**Calculated lattice parameter a and minimum direct gap of crystals of space group R-3m that contain selenium**

For 11 crystals of space group R-3m that contain selenium, the table reports the lattice parameter a and minimum direct gap as calculated with vdW-DF-C09 in SIESTA. The formula gives the mean atomic mass directly. It is not an outcome of the calculations.

| crystal | a (Å) | minimum direct gap (eV) | mean atomic mass (u) |
|---|---|---|---|
| MgZnSe2 | 3.806 | 0.863 | 61.91 |
| NaGaSe2 | 3.813 | 0.935 | 62.66 |
| Sc2Se3 | 3.825 | 1.784 | 65.37 |
| KYSe2 | 4.151 | 2.667 | 71.49 |
| CsScSe2 | 3.991 | 1.954 | 83.95 |
| LiBiSe2 | 4.106 | 0.969 | 93.47 |
| CsYSe2 | 4.184 | 2.461 | 94.94 |
| NaBiSe2 | 4.190 | 1.293 | 97.48 |
| CsLaSe2 | 4.430 | 2.349 | 107.44 |
| CsBiSe2 | 4.312 | 1.417 | 124.96 |
| Bi2Se3 | 4.167 | 0.180 | 130.97 |

No crystal here exceeds CsLaSe2 in lattice parameter a (4.430 Å), and none falls below MgZnSe2 (3.806 Å). The mean atomic mass and the lattice parameter a mostly rise together: a higher mean atomic mass usually comes with a larger lattice parameter a. One exception involves Bi2Se3 and NaBiSe2. The mean atomic mass of Bi2Se3 (130.97 u) exceeds that of NaBiSe2 (97.48 u), while its lattice parameter a (4.167 Å) is smaller than that of NaBiSe2 (4.190 Å). In the series CsScSe2 3.991 Å, CsYSe2 4.184 Å, CsLaSe2 4.430 Å, one element moves down its group of the periodic table, and the lattice parameter a rises at each step.